## The minimum direct gap, mean nearest-neighbour distance and density of crystals that contain arsenic

Below are the minimum direct gap, mean nearest-neighbour distance and density of 7 crystals that contain arsenic. None of these numbers comes from experiment. They were all calculated in Quantum ESPRESSO 7.5 at the PBE+D3(BJ) level.

```
crystal     structure  minimum direct gap (eV)  mean nearest-neighbour distance (Å)  density (g/cm³)
Na2Be2SbAs      P-6m2                      1.2                               2.5685              3.6
LiAsO3            R3m                      1.2                               1.7171              2.8
AlInAs2         P-4m2                      0.7                               2.5115              4.8
GaAl3As4        P-43m                      1.3                               2.4549              4.1
SrPbAsI          Pmm2                      1.1                               2.9401              4.6
CaCd2As2        P-3m1                      0.3                               2.7702              5.8
As2Se3           R-3m                      0.2                               2.6587              5.7
```

Now compare minimum direct gap and density. Crystals with a larger minimum direct gap mostly have a lower density. This is a tendency, not a strict rule. Not every pair follows the trend. For GaAl3As4 the minimum direct gap is 1.3 eV and the density is 4.1 g/cm³. For LiAsO3 they are 1.2 eV and 2.8 g/cm³. So GaAl3As4 has the larger minimum direct gap, but its density is higher. Which crystal has the largest minimum direct gap? It is GaAl3As4, at 1.3 eV. The smallest belongs to As2Se3, at 0.2 eV.